This table collects calculated Poisson's ratio, Fermi velocity and transverse speed of sound for 9 crystals that contain silicon, obtained with PBEsol in CP2K.

```
crystal	Poisson's ratio	mean Fermi velocity (×10⁵ m/s)	transverse speed of sound (km/s)
NiPdSiGe (Pmm2)	0.365	6.20	2.4
W2SiGe (P-6m2)	0.278	4.63	3.0
PtMoSi (half-Heusler)	0.477	2.52	1.0
LiPd2Si (Heusler)	0.371	7.44	2.4
MoSiC2 (P3m1)	0.300	3.62	4.4
SiPb3 (P-4m2)	0.388	6.28	1.1
NbSi (Cmmm)	0.309	7.29	3.5
TiCoSi (half-Heusler)	0.363	1.52	3.1
SiGe (NiAs type)	0.340	11.44	2.5
```

A higher transverse speed of sound mostly goes with a lower Poisson's ratio in this table. Compared with W2SiGe, NbSi goes against the tendency. Its transverse speed of sound is higher (3.5 km/s against 3.0 km/s), but its Poisson's ratio is higher (0.309 against 0.278).